The following table contains calculated values of the minimum direct gap and ionisation energy for 9 films with (100) faces. The calculations were performed in VASP 6.6.1 with LAK. The calculations were performed on structures that had been relaxed beforehand with PBEsol.

| crystal | crystal structure | film | minimum direct gap (eV) | ionisation energy (eV) |
|---|---|---|---|---|
| Al3Sb2P(100) | Imm2 | 8.4 Å | 1.5 | 5.375 |
| GaInAs2(100) | Pmn2_1 | 4.2 Å | 2.0 | 5.389 |
| ZrHfSe4(100) | I-4m2 | 10.5 Å | 1.3 | 6.030 |
| Cd2Hg3Te4Se(100) | Imm2 | 4.6 Å | 1.7 | 5.274 |
| ScInO3(100) | C2/m | 11.5 Å | 2.7 | 6.444 |
| GaInS2(100) | Pmn2_1 | 7.6 Å | 2.0 | 6.037 |
| Ga2InSb2P(100) | I-4m2 | 8.5 Å | 0.5 | 4.591 |
| AlIn2Sb3(100) | I-4m2 | 9.1 Å | 1.2 | 4.787 |
| NaNO2(100) | Imm2 | 7.1 Å | 3.1 | 5.912 |

The highest ionisation energy in the table belongs to ScInO3(100) (6.444 eV). The lowest belongs to Ga2InSb2P(100) (4.591 eV). In general, crystals with a higher ionisation energy also have a larger minimum direct gap, although the relation is not strict. The tendency is not followed by ZrHfSe4(100) and GaInAs2(100). Here ZrHfSe4(100) has the higher ionisation energy, 6.030 eV compared with 5.389 eV, while its minimum direct gap of 1.3 eV is smaller than the value of 2.0 eV for GaInAs2(100). Separating the 3 crystals that contain antimony from the rest gives mean ionisation energies of 4.918 eV and 5.848 eV, respectively.